Maximum zone-centre phonon frequency without LO shift, minimum optical phonon frequency, mean nearest-neighbour distance and band gap across crystals that contain indium

Let me start with what is in the table: 11 crystals that contain indium and their maximum zone-centre phonon frequency without LO shift, minimum optical phonon frequency, mean nearest-neighbour distance and band gap, each value from a VASP calculation with r2SCAN.

| crystal | structure | max. phonon at Γ, no LO shift (cm⁻¹) | min. optical phonon at Γ (cm⁻¹) | mean nearest-neighbour distance (Å) | band gap (eV) |
|---|---|---|---|---|---|
| GaInN2 | P-4m2 | 627 | 147.50 | 2.0198 | 0.6 |
| In2HgSe4 | I-4 | 214 | 42.77 | 2.6207 | 1.0 |
| InF3 | R-3c | 593 | 118.43 | 2.0825 | 5.1 |
| GaInN2 | R3m | 663 | 106.42 | 1.9968 | 0.5 |
| Al3InP4 | I-42m | 448 | 113.24 | 2.3893 | 2.0 |
| In2O | Pn-3m | 326 | -84.86 | 2.1795 | 0.0 |
| In2Ni | antifluorite | 179 | 139.21 | 2.6715 | 0.0 |
| ZrInFeCo | F-43m | 235 | 199.72 | 2.6922 | 0.0 |
| InSb2BrO4 | P4/mmm | 569 | 57.60 | 2.3236 | 1.3 |
| GaIn2SbP2 | Imm2 | 346 | 68.55 | 2.4781 | 0.7 |
| GaIn2As3 | I-4m2 | 242 | 52.99 | 2.5608 | 0.2 |

As a rough rule in this table, a larger mean nearest-neighbour distance goes along with a lower maximum zone-centre phonon frequency without LO shift, with some exceptions. Take Al3InP4 and In2O, though. The mean nearest-neighbour distance of Al3InP4 is larger, 2.3893 Å to 2.1795 Å, but its maximum zone-centre phonon frequency without LO shift, at 448 cm⁻¹, is higher than the 326 cm⁻¹ of In2O. If we look down the mean nearest-neighbour distance column, ZrInFeCo has the largest mean nearest-neighbour distance, 2.6922 Å, while GaInN2 (R3m) has the smallest mean nearest-neighbour distance, 1.9968 Å.

One thing to keep in mind with this table: the negative frequencies aren't really negative. They're imaginary frequencies written with a minus sign, and an imaginary frequency means the structure isn't stable as it stands.